**Elastic constant C33, transverse speed of sound, elastic constant C12 and shear modulus of crystals that contain copper**

We calculated the elastic constant C33, transverse speed of sound, elastic constant C12 and shear modulus of 10 crystals that contain copper. The method was EAM. The program was LAMMPS 22 Jul 2025. The results are collected in the table below.

```
crystal       structure  C33 (GPa)  transverse speed of sound (km/s)  C12 (GPa)  shear modulus (GPa)
Cu6Au              R-3m        236                             1.540        100                25.37
AlCu2Ag2            R3m        160                             1.990         90                32.12
TiCuAg2            P3m1        183                             2.005         96                33.41
FeCu             P4/mmm        146                             2.027         45                33.96
CoCu2Pt             R3m        240                             1.875        118                45.10
Fe2Co3Cu2Pt7       P4mm        237                             1.908        149                59.83
Ni3Cu4           I4/mmm        197                             2.638         73                61.51
Co2Cu            I4/mmm        196                             2.638         67                61.53
AlCuPt6          P4/mmm        303                             1.935        223                67.77
Ni2CuPt12          I4/m        342                             1.922        223                73.00
```

Now compare the elastic constant C12 with the transverse speed of sound. Crystals with a higher elastic constant C12 mostly have a lower transverse speed of sound. This is a tendency, not a strict rule. The trend has exceptions, and AlCuPt6 and Cu6Au are one example. AlCuPt6 has a higher elastic constant C12 than Cu6Au (223 GPa versus 100 GPa). Still, the transverse speed of sound of AlCuPt6 is higher (1.935 km/s versus 1.540 km/s).